Calculated values (HSE06@PBE, GPAW) of the band gaps for 13 crystals of space group R3 that contain oxygen follow. Relaxation of the structures was done first, with PBEsol. Mean atomic mass comes from the formula alone, not from the calculations.

| crystal | band gap (eV) | mean atomic mass (u) |
|---|---|---|
| Li7TaO6 | 6.38 | 23.25 |
| Li2NbPO6 | 5.28 | 23.38 |
| Li2NbAsO6 | 4.86 | 27.77 |
| Li2NbSbO6 | 4.83 | 32.45 |
| MgZn2O3 | 3.31 | 33.84 |
| Al2GeSnO6 | 2.42 | 34.13 |
| LiAlSn2O6 | 4.21 | 36.73 |
| Nb2GeO6 | 3.52 | 39.38 |
| Mg2TaMoO6 | 2.45 | 42.15 |
| YGa2InO6 | 3.98 | 43.92 |
| Zn5CdO6 | 2.17 | 44.61 |
| LiHgAs3O6 | 3.39 | 48.03 |
| ZnCdGePbO6 | 1.99 | 55.36 |

- Band gap ranges from 1.99 eV for ZnCdGePbO6 to 6.38 eV for Li7TaO6.
- As a rule, a higher mean atomic mass goes with a smaller band gap, though not in every case.
- An exception: YGa2InO6, with mean atomic mass 43.92 u, has a band gap of 3.98 eV, while Al2GeSnO6, with mean atomic mass 34.13 u, has 2.42 eV. So YGa2InO6 has the higher mean atomic mass, but its band gap is larger.
- The trend fails for LiAlSn2O6 and MgZn2O3 as well: although LiAlSn2O6 has the higher mean atomic mass of the two (36.73 u, compared with 33.84 u for MgZn2O3), its band gap of 4.21 eV is larger than the 3.31 eV of MgZn2O3.
- Going down the group, each step lowers the band gap: Li2NbPO6 5.28 eV, Li2NbAsO6 4.86 eV, Li2NbSbO6 4.83 eV.
- For the 6 crystals that contain lithium, the mean band gap is 4.83 eV, against 2.83 eV for the others.